Here we look at 15 films with (100) faces. For each one, the table gives the work function, surface energy, mean nearest-neighbour distance and density of states near the Fermi level, calculated with WC using SIESTA 5.4.2.

\begin{tabular}{lrrrrrr}
\hline
crystal & crystal structure & film & work function (eV) & surface energy (J/m²) & mean nearest-neighbour distance (Å) & DOS within 0.2 eV of the Fermi level (states/eV per atom) \\
\hline
TiWO4(100) & Pmma & 5.9 Å & 3.9 & 1.130 & 1.8687 & 0.187 \\
PdS2(100) & Pbca & 8.3 Å & 5.3 & 0.765 & 2.1592 & 0.330 \\
WO2(100) & rutile & 7.5 Å & 5.9 & 1.936 & 1.9418 & 0.356 \\
NiPtSi2(100) & Pmn2\_1 & 10.6 Å & 4.8 & 1.962 & 2.3183 & 0.359 \\
Al4CuPt(100) & I422 & 12.2 Å & 4.2 & 1.655 & 2.5231 & 0.415 \\
PdPtSiGe(100) & Pmn2\_1 & 5.4 Å & 4.6 & 1.575 & 2.4259 & 0.494 \\
NiGe(100) & Pnma & 7.9 Å & 4.6 & 2.088 & 2.3687 & 0.548 \\
Al2CoNi(100) & P2\_1 & 13.7 Å & 4.4 & 2.150 & 2.3816 & 0.677 \\
ZrCuSiP(100) & P4/nmm & 5.3 Å & 4.5 & 2.207 & 2.4522 & 0.683 \\
LaRhGe3(100) & I4mm & 4.4 Å & 4.1 & 1.169 & 2.6229 & 0.691 \\
TiSi(100) & Cmmm & 9.1 Å & 3.7 & 1.854 & 2.6227 & 0.793 \\
KNi2Se2(100) & I4/mmm & 3.9 Å & 4.4 & 0.493 & 2.4689 & 0.882 \\
NbW(100) & Cmmm & 8.0 Å & 3.3 & 3.651 & 2.6784 & 1.011 \\
VPd3(100) & I4/mmm & 3.8 Å & 4.7 & 2.149 & 2.5271 & 1.191 \\
La2Sb(100) & I4/mmm & 4.6 Å & 1.9 & 1.019 & 3.2054 & 1.859 \\
\hline
\end{tabular}

The work function spans a range from 1.9 eV for La2Sb(100) up to 5.9 eV for WO2(100). These are the smallest and largest values in the table. There is a tendency in the table: where the work function is larger, the mean nearest-neighbour distance is usually smaller. It is a tendency, not a strict law, so some crystals may not follow it. One exception is given by VPd3(100) and TiWO4(100), with values of work function of 4.7 eV and 3.9 eV and values of mean nearest-neighbour distance of 2.5271 Å and 1.8687 Å. Here the crystal with the larger work function, VPd3(100), has the larger mean nearest-neighbour distance.